# Calculated formation energy, mean nearest-neighbour distance and density: crystals that contain zirconium

The table lists formation energy, mean nearest-neighbour distance and density for 11 crystals that contain zirconium. All values were calculated with PBEsol in VASP 6.6.1.

```
crystal        structure  formation energy (eV/atom)  mean nearest-neighbour distance (Å)  density (g/cm³)
ZrHfNb4N6           C2/m                     -1.4865                                2.176            9.217
Zr5AuSn3        P6_3/mcm                     -0.6701                                2.886            8.782
MgZrAl2O6           Pmma                     -3.1020                                1.912            4.651
Zr3Ti4N7            C2/m                     -1.9017                                2.139            6.387
ZrNb2        cubic Laves                      0.0489                                2.903            7.862
ZrTi2N3             C2/c                     -1.9022                                2.122            6.205
Zr3TiO8            P-4m2                     -3.3823                                2.031            5.781
CaZr2SnO6         P4/mmm                     -2.8251                                2.218            5.213
Zr2ZnCu3           P-3m1                     -0.1593                                2.646            7.866
ZrSi4GeN8          F-43m                     -0.9751                                1.899            4.880
Zr2HfPb3Se9         P3m1                     -0.8208                                2.664            6.455
```

- The formation energy is highest for ZrNb2 (0.0489 eV/atom). It is lowest for Zr3TiO8 (-3.3823 eV/atom).
- The table shows a tendency. As the mean nearest-neighbour distance grows, the formation energy mostly grows as well.
- One exception is CaZr2SnO6. Its mean nearest-neighbour distance of 2.218 Å exceeds the 1.899 Å of ZrSi4GeN8. Its formation energy, -2.8251 eV/atom, is nevertheless lower than the -0.9751 eV/atom of ZrSi4GeN8.
- For MgZrAl2O6 the mean nearest-neighbour distance is 1.912 Å, close to the 1.899 Å of ZrSi4GeN8. The formation energy of MgZrAl2O6, -3.1020 eV/atom, differs clearly from the -0.9751 eV/atom of ZrSi4GeN8.